The table below gathers 15 crystals of space group I-4m2 and gives their volume per atom, elastic constant C13, density and estimated Vickers hardness, all calculated with LDA in VASP.

```json
[
  {"crystal": "Al3AsP2", "volume per atom (Å³)": 20.902, "C13 (GPa)": 64.48, "density (g/cm³)": 2.884, "estimated Vickers hardness (GPa)": 6.8},
  {"crystal": "Si5Sn", "volume per atom (Å³)": 21.911, "C13 (GPa)": 57.68, "density (g/cm³)": 3.273, "estimated Vickers hardness (GPa)": 7.8},
  {"crystal": "Al3As2P", "volume per atom (Å³)": 21.680, "C13 (GPa)": 60.61, "density (g/cm³)": 3.341, "estimated Vickers hardness (GPa)": 6.5},
  {"crystal": "Al5SbAs2P2", "volume per atom (Å³)": 22.644, "C13 (GPa)": 57.43, "density (g/cm³)": 3.435, "estimated Vickers hardness (GPa)": 6.0},
  {"crystal": "Al3Sb2As", "volume per atom (Å³)": 26.585, "C13 (GPa)": 46.45, "density (g/cm³)": 4.158, "estimated Vickers hardness (GPa)": 4.9},
  {"crystal": "GaB2PN2", "volume per atom (Å³)": 9.354, "C13 (GPa)": 143.92, "density (g/cm³)": 4.448, "estimated Vickers hardness (GPa)": 25.9},
  {"crystal": "Si2Ge3C", "volume per atom (Å³)": 17.558, "C13 (GPa)": 68.20, "density (g/cm³)": 4.509, "estimated Vickers hardness (GPa)": 10.0},
  {"crystal": "Ga3AsP2", "volume per atom (Å³)": 20.410, "C13 (GPa)": 60.37, "density (g/cm³)": 4.692, "estimated Vickers hardness (GPa)": 7.9},
  {"crystal": "GaIn2P3", "volume per atom (Å³)": 23.003, "C13 (GPa)": 59.17, "density (g/cm³)": 4.720, "estimated Vickers hardness (GPa)": 5.9},
  {"crystal": "Ga3As2P", "volume per atom (Å³)": 21.231, "C13 (GPa)": 57.02, "density (g/cm³)": 5.084, "estimated Vickers hardness (GPa)": 7.4},
  {"crystal": "Ga5SbAs2P2", "volume per atom (Å³)": 22.112, "C13 (GPa)": 53.83, "density (g/cm³)": 5.123, "estimated Vickers hardness (GPa)": 6.9},
  {"crystal": "SiGe9", "volume per atom (Å³)": 21.941, "C13 (GPa)": 49.64, "density (g/cm³)": 5.160, "estimated Vickers hardness (GPa)": 8.0},
  {"crystal": "In3AsP2", "volume per atom (Å³)": 25.674, "C13 (GPa)": 53.31, "density (g/cm³)": 5.189, "estimated Vickers hardness (GPa)": 4.8},
  {"crystal": "In3As2P", "volume per atom (Å³)": 26.581, "C13 (GPa)": 50.43, "density (g/cm³)": 5.469, "estimated Vickers hardness (GPa)": 4.5},
  {"crystal": "In5SbAs2P2", "volume per atom (Å³)": 27.538, "C13 (GPa)": 47.91, "density (g/cm³)": 5.473, "estimated Vickers hardness (GPa)": 4.2}
]
```

The elastic constant C13 and the volume per atom tend to pull in opposite directions: where the elastic constant C13 is higher, the volume per atom is usually smaller. The trend does not always hold. GaIn2P3 has a higher elastic constant C13 than Ga3As2P (59.17 GPa against 57.02 GPa), yet its volume per atom is larger: 23.003 Å³ compared with 21.231 Å³. Replacing a single element with the next one down its group of the periodic table lowers the elastic constant C13 at every step: Al3AsP2 64.48 GPa, Ga3AsP2 60.37 GPa, In3AsP2 53.31 GPa. Taken as a group, the 10 crystals that contain arsenic reach an average elastic constant C13 of 55.18 GPa, whereas the rest average 75.72 GPa. At one end of the range stands GaB2PN2, whose elastic constant C13 of 143.92 GPa is the highest here. At the other end is Al3Sb2As, with 46.45 GPa.